Gallium vacancies: defect formation energy and outward shift of the neighbours

For 8 gallium vacancies, the defect formation energy and outward shift of the neighbours were calculated with PBEsol using VASP 6.6.1. The results are given in the table.

```json
[
  {"crystal": "GaCuO2", "crystal structure": "R-3m", "defect": "Ga vacancy, cell of 27 atoms", "defect formation energy (eV)": 6.2, "mean outward shift of neighbours (Å)": 0.192},
  {"crystal": "Ga6Sb5As", "crystal structure": "Pm", "defect": "Ga vacancy (site 2 of 6), cell of 23 atoms", "defect formation energy (eV)": 2.0, "mean outward shift of neighbours (Å)": -0.282},
  {"crystal": "AlGa5N6", "crystal structure": "P31m", "defect": "Ga vacancy (site 1 of 2), cell of 35 atoms", "defect formation energy (eV)": 7.6, "mean outward shift of neighbours (Å)": 0.196},
  {"crystal": "GaP", "crystal structure": "R-3m", "defect": "Ga vacancy, cell of 27 atoms", "defect formation energy (eV)": 2.4, "mean outward shift of neighbours (Å)": -0.028},
  {"crystal": "Ga4InSb5", "crystal structure": "R3m", "defect": "Ga vacancy (site 3 of 4), cell of 29 atoms", "defect formation energy (eV)": 1.9, "mean outward shift of neighbours (Å)": -0.339},
  {"crystal": "GaAlN2", "crystal structure": "P3m1", "defect": "Ga vacancy (site 1 of 2), cell of 31 atoms", "defect formation energy (eV)": 7.5, "mean outward shift of neighbours (Å)": 0.183},
  {"crystal": "Ga3InP4", "crystal structure": "R3m", "defect": "Ga vacancy (site 3 of 3), cell of 31 atoms", "defect formation energy (eV)": 4.1, "mean outward shift of neighbours (Å)": -0.117},
  {"crystal": "LuGa3", "crystal structure": "Cu3Au type", "defect": "Ga vacancy, cell of 31 atoms", "defect formation energy (eV)": 0.5, "mean outward shift of neighbours (Å)": -0.039}
]
```

The defect formation energy tends to increase with the outward shift of the neighbours: crystals whose outward shift of the neighbours is larger mostly have a higher defect formation energy. The Ga vacancy in LuGa3 and the Ga vacancy in Ga6Sb5As do not follow this trend. The Ga vacancy in LuGa3 has the larger outward shift of the neighbours (−0.039 Å against −0.282 Å), but its defect formation energy is lower (0.5 eV against 2.0 eV). Of the crystals in the table, the Ga vacancy in AlGa5N6 has the largest outward shift of the neighbours (0.196 Å) and the Ga vacancy in Ga4InSb5 the smallest outward shift of the neighbours (−0.339 Å). Defect energies are for the neutral charge state and for exchange of atoms with the elements in their pure form.